Calculated ionisation energy, electron affinity and band gap for films that contain phosphorus

This table holds calculated values of ionisation energy, electron affinity and band gap for 11 films that contain phosphorus. The calculations used rev-vdW-DF2 and were run in CP2K 2026.2. Structures used here come from earlier relaxations with PBE.

| crystal | crystal structure | film | ionisation energy (eV) | electron affinity (eV) | band gap (eV) |
|---|---|---|---|---|---|
| GaP(10-10) | wurtzite | 10.1 Å | 5.328 | 3.92 | 1.409 |
| SrIn2P2(11-20) | P6_3/mmc | 8.3 Å | 3.844 | 3.50 | 0.349 |
| RuP4(001) | P-1 | 11.7 Å | 5.174 | 4.95 | 0.228 |
| InBP2(11-20) | R3m | 7.4 Å | 5.194 | 4.55 | 0.643 |
| AlInAsP(11-20) | P3m1 | 8.2 Å | 5.439 | 4.00 | 1.439 |
| Al2InP3(100) | Cmc2_1 | 6.0 Å | 5.890 | 4.55 | 1.340 |
| Ga5AsP4(010) | Cm | 7.9 Å | 5.320 | 4.11 | 1.208 |
| AlBPN(11-20) | P3m1 | 9.5 Å | 5.325 | 3.66 | 1.661 |
| In5As3P2(11-20) | R3m | 4.3 Å | 5.373 | 3.77 | 1.606 |
| AlIn2AsP2(010) | Imm2 | 12.4 Å | 5.340 | 4.22 | 1.124 |
| Ga4InAs2P3(11-20) | R3m | 4.0 Å | 5.446 | 3.73 | 1.720 |

- At the top of the band gap range stands Ga4InAs2P3(11-20) with 1.720 eV. At the bottom stands RuP4(001) with 0.228 eV.
- In most pairs of crystals, the one with the higher ionisation energy also has the larger band gap.
- Al2InP3(100) and AlBPN(11-20) go against this tendency. Al2InP3(100) has the higher ionisation energy (5.890 eV against 5.325 eV), yet its band gap, 1.340 eV, is smaller than that of AlBPN(11-20), 1.661 eV.
- Crystals that contain arsenic (5 in the table) reach a mean band gap of 1.419 eV, compared with 0.938 eV for the rest.